## Transverse speed of sound, maximum zone-centre phonon frequency without LO shift and shear modulus across crystals that contain gallium

Here you will find 10 crystals that contain gallium, each with its transverse speed of sound, maximum zone-centre phonon frequency without LO shift and shear modulus as calculated in MACE 0.3.16 at the MACE-MPA-0 level.

```
crystal,structure,transverse speed of sound (km/s),"max. phonon at Γ, no LO shift (cm⁻¹)",shear modulus (GPa)
Li2Ga2TeS3,C2,2.34,339.61,18.83
Al2GaB3Sb6,P3m1,2.28,472.12,26.96
LiGaS2,I-42d,2.89,358.43,23.68
Mn3Ga4,Immm,2.33,236.31,39.69
GaInCu2O4,P2/m,2.76,625.93,46.07
GaInP2,R3m,2.82,341.24,34.01
AlGa2InSb4,Cm,2.15,284.61,23.22
GaPb2,I4/mmm,0.89,100.23,7.63
AlGa2In2P5,R3m,3.04,420.94,36.58
TbZn2Ga,Heusler,0.78,147.93,4.93
```

The shear modulus mostly rises along with the maximum zone-centre phonon frequency without LO shift. LiGaS2 does not fit this tendency. Its maximum zone-centre phonon frequency without LO shift is higher than that of Mn3Ga4 (358.43 cm⁻¹ against 236.31 cm⁻¹), yet its shear modulus is lower (23.68 GPa against 39.69 GPa). Averaged over the 4 crystals that contain indium, the shear modulus is 34.97 GPa. For the rest it is 20.29 GPa.